The following table lists 18 crystals of space group P-3m1 together with their mean nearest-neighbour distance, minimum optical phonon frequency and formation energy, values that were obtained from SevenNet-0 calculations carried out in SevenNet.

| crystal | mean nearest-neighbour distance (Å) | min. optical phonon at Γ (cm⁻¹) | formation energy (eV/atom) |
|---|---|---|---|
| Ag3Br2Cl | 2.878 | -28.8 | -0.439 |
| PdPtTe2 | 2.813 | -30.6 | -0.345 |
| Ag3Bi2SbS6 | 2.805 | -93.1 | -0.206 |
| Mg2Au3 | 2.775 | 43.6 | -0.461 |
| Ag3Br2F | 2.734 | 17.5 | -0.604 |
| Y2S3 | 2.720 | 87.3 | -1.997 |
| Co2NiSn6 | 2.677 | 49.2 | -0.124 |
| Ca2PbH6 | 2.327 | 56.4 | -0.266 |
| Zr2HfCN2 | 2.286 | 88.6 | -1.510 |
| Sc3C2F | 2.283 | -89.4 | -1.420 |
| Hf2NbCN2 | 2.270 | 88.5 | -1.284 |
| Ti4V2CN | 2.269 | 46.4 | -0.611 |
| LuYO3 | 2.255 | 61.5 | -3.573 |
| Sr3ZrHf2O9 | 2.246 | -115.9 | -3.341 |
| TaNb2C3 | 2.236 | 83.4 | -0.569 |
| Sr3ZrSn2O9 | 2.229 | -130.7 | -2.575 |
| YScAl2O6 | 1.936 | 120.0 | -3.266 |
| Li2MgSiO4 | 1.832 | -210.7 | -1.810 |

The highest formation energy in the table is found for Co2NiSn6, namely -0.124 eV/atom, and the lowest for LuYO3, namely -3.573 eV/atom. There is a general tendency for the mean nearest-neighbour distance to increase along with the formation energy: a higher formation energy usually goes together with a larger mean nearest-neighbour distance. TaNb2C3 runs against this tendency: its formation energy of -0.569 eV/atom is higher than that of Y2S3 (-1.997 eV/atom), yet its mean nearest-neighbour distance, 2.236 Å, is smaller than the 2.720 Å found for Y2S3. A further exception is found for Li2MgSiO4 and LuYO3. Of the two, Li2MgSiO4 has the higher formation energy (-1.810 eV/atom against -3.573 eV/atom), yet its mean nearest-neighbour distance of 1.832 Å is smaller than the 2.255 Å of LuYO3. For the 5 crystals that contain oxygen, the formation energy averages -2.913 eV/atom, whereas for the remaining crystals it averages -0.757 eV/atom. In the table of phonon frequencies, a negative entry denotes an imaginary frequency, which shows that the structure is not stable in the form considered here.